Films that contain gallium: mean nearest-neighbour distance, electron affinity and band gap

This table covers 13 films that contain gallium. Listed are mean nearest-neighbour distance, electron affinity and band gap, calculated at the PBEsol level with VASP 6.6.1.

```
crystal,crystal structure,film,mean nearest-neighbour distance (Å),electron affinity (eV),band gap (eV)
Sc2AlGaN4(11-20),P3m1,5.0 Å,1.92,2.70,1.700
AlGaAsN(11-20),P3m1,3.6 Å,1.96,3.27,2.247
Y2Sc4Ga3N9(10-10),–,"8 Å, Y at the surface",2.02,3.35,0.941
Sc3Ga2N5(100),C2/m,18.0 Å,2.09,3.48,0.890
Al3GaP4(010),Cm,3.9 Å,2.29,3.86,2.090
GaAlP2(11-20),P3m1,11.5 Å,2.33,4.14,1.432
Al3Ga2P5(010),Cm,5.8 Å,2.34,5.20,0.393
Al2Ga3AsP4(010),Cm,5.8 Å,2.35,5.12,0.318
AlGaBSb3(11-20),P3m1,4.1 Å,2.41,3.88,1.211
Ga2In3P5(100),C2,18.0 Å,2.42,3.56,1.116
Al2Ga2InAs5(11-20),R3m,6.1 Å,2.46,4.91,0.226
GaInSbAs(11-20),P3m1,6.5 Å,2.54,4.40,0.655
Al2Ga2InSb5(11-20),R3m,8.8 Å,2.67,4.07,0.621
```

At the top of the mean nearest-neighbour distance range is Al2Ga2InSb5(11-20) with 2.67 Å. At the bottom is Sc2AlGaN4(11-20) with 1.92 Å. The table shows a tendency for mean nearest-neighbour distance to be larger where electron affinity is larger. Al3Ga2P5(010) and Al2Ga2InSb5(11-20) do not fit this pattern. Electron affinity is larger for Al3Ga2P5(010) (5.20 eV against 4.07 eV), while its mean nearest-neighbour distance is smaller (2.34 Å against 2.67 Å).